**Crystals of space group R3m that contain phosphorus: lattice parameter a, density and formation energy**

The table lists the lattice parameter a, density and formation energy of 10 crystals of space group R3m that contain phosphorus, calculated with PET-MAD-S 1.6+D3(BJ) in UPET.

| crystal | a (Å) | density (g/cm³) | formation energy (eV/atom) |
|---|---|---|---|
| BiPTe2Se | 4.048 | 6.78 | -0.0717 |
| In5AsP4 | 4.180 | 4.96 | -0.3598 |
| AlGa3As3P | 3.950 | 4.68 | -0.4927 |
| Al2Ga5As5P2 | 3.947 | 4.58 | -0.5063 |
| Sn2AsP | 4.007 | 4.53 | -0.0114 |
| Ga5AsP4 | 3.862 | 4.46 | -0.4977 |
| AlGa3In3P7 | 3.975 | 4.25 | -0.4434 |
| Al7Sb4P3 | 4.125 | 3.64 | -0.3479 |
| Al3GaAsP3 | 3.883 | 3.19 | -0.6317 |
| Al5AsP4 | 3.881 | 2.68 | -0.6886 |

The lattice parameter a generally follows the formation energy. A higher formation energy usually comes with a larger lattice parameter a, though not in every case. The trend does not hold everywhere. Compared with In5AsP4, Sn2AsP has a higher formation energy (-0.0114 eV/atom against -0.3598 eV/atom), but its lattice parameter a is smaller (4.007 Å against 4.180 Å). Likewise, the lattice parameter a of Ga5AsP4 is smaller than that of Al3GaAsP3 (3.862 Å and 3.883 Å), even though Ga5AsP4 has a higher formation energy (-0.4977 eV/atom and -0.6317 eV/atom).